**Crystals that contain hafnium compared by density, formation energy and volume per atom**

The following values of the density, formation energy and volume per atom refer to 11 crystals that contain hafnium and were obtained from SevenNet-l3i5 calculations performed with SevenNet. While the other quantities are calculated, the mean atomic mass is fixed by the chemical formula.

| crystal | density (g/cm³) | mean atomic mass (u) | formation energy (eV/atom) | volume per atom (Å³) |
|---|---|---|---|---|
| HfMoN2 (P-6) | 10.80 | 75.6 | -1.02 | 11.6 |
| Ba2HfTiO6 (Amm2) | 6.94 | 59.7 | -3.24 | 14.3 |
| HfSi2 (Fddd) | 8.08 | 78.2 | -0.54 | 16.1 |
| ZrHf2GeO8 (Amm2) | 7.91 | 54.1 | -2.88 | 11.3 |
| HfTaNi2 (P4/mmm) | 12.88 | 119.2 | -0.31 | 15.4 |
| Zr3HfO8 (I-42m) | 6.90 | 48.3 | -3.35 | 11.6 |
| Sr3HfNb2O9 (P-3m1) | 6.16 | 51.4 | -2.93 | 13.9 |
| HfNb2Mo2N5 (I4mm) | 9.50 | 62.6 | -0.83 | 10.9 |
| LaHfNO2 (Pmma) | 8.43 | 72.7 | -2.75 | 14.3 |
| HfTiC2 (R-3m) | 9.11 | 62.6 | -0.91 | 11.4 |
| BaSc2HfO6 (R32) | 6.16 | 50.2 | -3.18 | 13.5 |

The 6 crystals that contain oxygen have a mean density of 7.08 g/cm³, against 10.07 g/cm³ for the remaining entries. A tendency can be seen for the density to be higher in those crystals whose mean atomic mass is higher. The tendency does not hold for HfSi2 and HfNb2Mo2N5. With a mean atomic mass of 78.2 u, HfSi2 exceeds HfNb2Mo2N5 (62.6 u) in this respect, but its density of 8.08 g/cm³ is lower than that of HfNb2Mo2N5, which is 9.50 g/cm³. For HfSi2, the volume per atom is 16.1 Å³, while for HfNb2Mo2N5 it is 10.9 Å³. This difference accounts for the lower density of HfSi2, despite its heavier atoms.